Density of states near the Fermi level and lattice parameter a of crystals of space group P-6m2 that contain tellurium

Table 1 lists the density of states near the Fermi level and lattice parameter a of 9 crystals of space group P-6m2 that contain tellurium. I calculated all values with optB88-vdW in SIESTA 5.4.2.

```
crystal,DOS within 0.2 eV of the Fermi level (states/eV per atom),a (Å)
NbWTe4,0.55,3.6686
ReWTe4,0.58,3.6580
ZrSnTe2S2,0.34,3.8333
CdSnTe2,0.34,4.5349
ZrWTe2S2,0.61,3.3862
ZrVTe2S2,0.90,3.4112
ZrNbTe2S2,0.97,3.5524
TiTeSe,0.52,3.6374
TaWTe4,0.50,3.6644
```

At 4.5349 Å, the lattice parameter a of CdSnTe2 is the largest in the table. The smallest lattice parameter a, 3.3862 Å, belongs to ZrWTe2S2. The lattice parameter a and the density of states near the Fermi level broadly run against each other in this table. A larger lattice parameter a usually comes with a lower density of states near the Fermi level. I find a departure from this tendency in ZrNbTe2S2 and ZrWTe2S2. The lattice parameter a is 3.5524 Å for ZrNbTe2S2 and 3.3862 Å for ZrWTe2S2, so it is larger for ZrNbTe2S2, yet the density of states near the Fermi level of ZrNbTe2S2, 0.97 states/eV per atom, is higher than the 0.61 states/eV per atom of ZrWTe2S2. Although the lattice parameter a is almost equal for ZrWTe2S2 (3.3862 Å) and ZrVTe2S2 (3.4112 Å), the density of states near the Fermi level is 0.61 states/eV per atom for the former and 0.90 states/eV per atom for the latter.